# Calculated bulk modulus, transverse speed of sound and Poisson's ratio of crystals of space group P-4m2

The table below lists the bulk modulus, transverse speed of sound and Poisson's ratio of 12 crystals of space group P-4m2, as I calculated them with PBEsol in VASP 6.6.1. The mean atomic mass is listed for reference and follows from the formula alone.

\begin{tabular}{lrrrr}
\hline
crystal & bulk modulus (GPa) & transverse speed of sound (km/s) & mean atomic mass (u) & Poisson's ratio \\
\hline
NaLiHgTe2 & 30 & 1.461 & 97.1 & 0.331 \\
In2BiSb & 39 & 1.589 & 140.1 & 0.318 \\
InNiSb2 & 54 & 1.081 & 104.3 & 0.435 \\
Al2BiAs & 56 & 2.401 & 84.5 & 0.272 \\
Cu2BrCl & 58 & 1.535 & 60.6 & 0.406 \\
CdSnP2 & 65 & 2.453 & 73.3 & 0.304 \\
ZnCuS2 & 86 & 2.330 & 48.3 & 0.371 \\
In2PN & 91 & 2.497 & 68.7 & 0.328 \\
LiAgSnN2 & 95 & 2.546 & 52.3 & 0.312 \\
Ga2PN & 118 & 3.645 & 46.1 & 0.264 \\
Al2PN & 125 & 4.618 & 24.7 & 0.294 \\
HfSiC2 & 176 & 2.262 & 57.6 & 0.400 \\
\hline
\end{tabular}

As a rule, the Poisson's ratio falls as the transverse speed of sound rises in this table, though not in every case. One deviation concerns LiAgSnN2 and Al2BiAs: with 2.546 km/s against 2.401 km/s, LiAgSnN2 has the higher transverse speed of sound, yet its Poisson's ratio, 0.312, is higher than the 0.272 of Al2BiAs. In the series Al2PN 0.294, Ga2PN 0.264, In2PN 0.328, only one element changes, but the Poisson's ratio neither rises nor falls all the way.